Calculated mean nearest-neighbour distance and density of elemental crystals

For 7 elemental crystals, the mean nearest-neighbour distance and density were calculated with SCAN+rVV10 using VASP 6.6.1. The results are given in the table.

\begin{tabular}{lrr}
\hline
crystal & mean nearest-neighbour distance (Å) & density (g/cm³) \\
\hline
Au (fcc) & 2.8840 & 19.28 \\
Ti (hcp) & 2.8693 & 4.65 \\
Sn (diamond) & 2.8286 & 5.66 \\
Rh (fcc) & 2.6686 & 12.72 \\
Rh (hcp) & 2.6574 & 12.63 \\
Ru (hcp) & 2.6273 & 12.61 \\
As (P4\_2/mnm) & 2.4129 & 6.27 \\
\hline
\end{tabular}

Within this table, the mean nearest-neighbour distance cannot be inferred from the density. The two show no clear trend. With 2.8840 Å, the mean nearest-neighbour distance of Au is the largest in the set. With 2.4129 Å, that of As is the smallest.